Calculations with vdW-DF-cx in SIESTA gave formation energy and minimum direct gap for 10 crystals that contain oxygen, as tabulated below.

| crystal | structure | formation energy (eV/atom) | minimum direct gap (eV) |
|---|---|---|---|
| SrZr2PbO6 | P4/mmm | -3.132 | 3.0 |
| HfPbO3 | P4mm | -2.766 | 2.5 |
| ZnWO4 | P2/c | -2.100 | 2.8 |
| NbCuSe2O7 | Cmcm | -1.210 | 0.2 |
| AlInO3 | R-3c | -2.522 | 2.0 |
| YScO3 | R32 | -3.792 | 4.4 |
| Ba2Br2O | Ibam | -2.858 | 3.5 |
| HfPbO3 | cubic perovskite | -2.756 | 2.4 |
| LaGaO3 | Imma | -2.931 | 3.5 |
| CrFeO3 | R3c | -1.820 | 0.5 |

In most pairs of crystals, the one with the higher formation energy has the smaller minimum direct gap. The tendency does not hold for ZnWO4 and HfPbO3 (cubic perovskite). With formation energy values of -2.100 eV/atom and -2.756 eV/atom, the minimum direct gap of ZnWO4 is larger: 2.8 eV against 2.4 eV. Of all entries, YScO3 shows the largest minimum direct gap and NbCuSe2O7 the smallest: 4.4 eV against 0.2 eV.